The following table holds results for 9 point defects in crystals that contain barium, namely their distance to the site's neighbours, change in volume per atom and substitution energy. These were computed with PBEsol in the unnamed plane-wave code.

| crystal | crystal structure | defect | mean distance to neighbours (Å) | change in volume (%) | substitution energy (eV) |
|---|---|---|---|---|---|
| Ba2SiO4 | Pnma | Sn-doped, cell of 28 atoms | 1.95 | 5.2 | 5.7 |
| BaNbS3 | P6_3/mmc | Bi-doped, cell of 30 atoms | 2.73 | 5.0 | 3.0 |
| Ba3ZnN2O | P4/mmm | As-doped, cell of 28 atoms | 2.18 | 4.7 | 0.1 |
| BaFe2As2 | I4/mmm | Sb-doped, cell of 25 atoms | 2.45 | 1.9 | 1.1 |
| Ba2ZrO4 | I4/mmm | Cs-doped, cell of 35 atoms | 3.04 | 1.0 | 4.4 |
| BaAu2SnS4 | C222_1 | Bi-doped, cell of 32 atoms | 2.67 | 0.1 | 1.1 |
| Ba3HfTi2O9 | Cmm2 | F-doped, cell of 30 atoms | 2.12 | −0.3 | 0.4 |
| Ba2TiRuO6 | Fm-3m | V-doped, cell of 40 atoms | 1.94 | −0.7 | 2.0 |
| BaMg2Ge2 | I4/mmm | Li-doped, cell of 25 atoms | 2.76 | −0.8 | −0.1 |

At 3.04 Å, the distance to the site's neighbours of Cs-doped Ba2ZrO4 is the largest in this set, while V-doped Ba2TiRuO6 has the smallest distance to the site's neighbours, 1.94 Å. For these crystals, the distance to the site's neighbours does not follow the substitution energy in any clear way. The 5 crystals that contain oxygen have a mean distance to the site's neighbours of 2.25 Å, against 2.65 Å for the rest.

Defect energies in this workflow are for neutral defects, where atoms are exchanged with the pure elements.